The lattice parameter a, Fermi velocity and minimum optical phonon frequency shown below were not measured but calculated, with PBE in VASP 6.6.1, for 12 crystals of space group P4/mmm that contain selenium. The values of mean atomic mass are not outcomes of the calculations but follow from the formula of each crystal.

| crystal | mean atomic mass (u) | a (Å) | mean Fermi velocity (×10⁵ m/s) | min. optical phonon at Γ (cm⁻¹) |
|---|---|---|---|---|
| LiPSe2 | 49.0 | 3.750 | 4.267 | −354.8 |
| AlTlSeS | 85.6 | 3.956 | 8.084 | −206.6 |
| ZnSnSe2 | 85.5 | 3.532 | 5.563 | −122.6 |
| GaTlSeS | 96.3 | 3.977 | 8.441 | −121.5 |
| AlPbAsSe | 97.0 | 4.124 | 9.782 | −107.8 |
| GaInTeSe | 97.8 | 4.282 | 8.552 | −79.6 |
| GaAgTeSe | 96.0 | 4.038 | 7.903 | −69.3 |
| GaAuTeSe | 118.3 | 4.036 | 9.998 | −59.5 |
| CaCuSe2 | 65.4 | 4.871 | 6.720 | −37.0 |
| SiH2Se | 27.3 | 3.380 | 6.481 | −31.4 |
| Mn2TeSe | 79.1 | 3.960 | 4.514 | 26.5 |
| GaInSe2 | 85.6 | 4.067 | 7.586 | 50.0 |

If we sort the table by Fermi velocity, GaAuTeSe comes out on top with 9.998 ×10⁵ m/s, and LiPSe2 sits at the bottom with 4.267 ×10⁵ m/s. There is a clear trend between the Fermi velocity and the mean atomic mass. On the whole, the crystals with a higher Fermi velocity also show a higher mean atomic mass. The comparison of CaCuSe2 with ZnSnSe2 goes against the trend. Although CaCuSe2 has the higher Fermi velocity of the two, 6.720 ×10⁵ m/s rather than 5.563 ×10⁵ m/s, its mean atomic mass is lower: 65.4 u against 85.5 u.

In this table a negative phonon frequency should be read as an imaginary one. When a structure has an imaginary frequency, it is not stable in this form.